Table of crystals of space group P-4m2 with their effective electron mass, formation energy and mean nearest-neighbour distance

Calculations with SCAN, run in VASP, provide the effective electron mass, formation energy and mean nearest-neighbour distance of the 11 crystals of space group P-4m2 in the table below. The mean atomic mass in the table follows from the formula rather than from the calculations.

```json
[
  {"crystal": "ZrHfO4", "electron mass (mₑ)": 0.88, "formation energy (eV/atom)": -3.85, "mean atomic mass (u)": 55.6, "mean nearest-neighbour distance (Å)": 2.055},
  {"crystal": "ScBN2", "electron mass (mₑ)": 0.65, "formation energy (eV/atom)": -0.87, "mean atomic mass (u)": 20.9, "mean nearest-neighbour distance (Å)": 1.777},
  {"crystal": "ZnBeS2", "electron mass (mₑ)": 0.41, "formation energy (eV/atom)": -1.08, "mean atomic mass (u)": 34.6, "mean nearest-neighbour distance (Å)": 2.178},
  {"crystal": "HfGeO4", "electron mass (mₑ)": 0.29, "formation energy (eV/atom)": -2.62, "mean atomic mass (u)": 52.5, "mean nearest-neighbour distance (Å)": 1.925},
  {"crystal": "ScInN2", "electron mass (mₑ)": 0.27, "formation energy (eV/atom)": -0.98, "mean atomic mass (u)": 46.9, "mean nearest-neighbour distance (Å)": 2.122},
  {"crystal": "KNa3Te2", "electron mass (mₑ)": 0.25, "formation energy (eV/atom)": -1.07, "mean atomic mass (u)": 60.5, "mean nearest-neighbour distance (Å)": 3.217},
  {"crystal": "ZnPbTe2", "electron mass (mₑ)": 0.23, "formation energy (eV/atom)": -0.25, "mean atomic mass (u)": 131.9, "mean nearest-neighbour distance (Å)": 2.783},
  {"crystal": "Y2AlInN4", "electron mass (mₑ)": 0.20, "formation energy (eV/atom)": -1.17, "mean atomic mass (u)": 47.0, "mean nearest-neighbour distance (Å)": 2.119},
  {"crystal": "InBN2", "electron mass (mₑ)": 0.18, "formation energy (eV/atom)": -0.10, "mean atomic mass (u)": 38.4, "mean nearest-neighbour distance (Å)": 1.781},
  {"crystal": "Al2SbAs", "electron mass (mₑ)": 0.17, "formation energy (eV/atom)": -0.37, "mean atomic mass (u)": 62.7, "mean nearest-neighbour distance (Å)": 2.533},
  {"crystal": "AlIn5P6", "electron mass (mₑ)": 0.10, "formation energy (eV/atom)": -0.39, "mean atomic mass (u)": 65.6, "mean nearest-neighbour distance (Å)": 2.506}
]
```

The mean nearest-neighbour distance ranges from 1.777 Å for ScBN2 to 3.217 Å for KNa3Te2. The mean atomic mass and the mean nearest-neighbour distance tend to rise together: a higher mean atomic mass usually comes with a larger mean nearest-neighbour distance. HfGeO4 runs against this tendency: its mean atomic mass is higher than that of ZnBeS2 (52.5 u against 34.6 u), yet its mean nearest-neighbour distance is smaller (1.925 Å against 2.178 Å). The comparison of ZrHfO4 with ScInN2 shows the same kind of departure. With 55.6 u against 46.9 u, ZrHfO4 has the higher mean atomic mass, but its mean nearest-neighbour distance of 2.055 Å is smaller than that of ScInN2, which is 2.122 Å.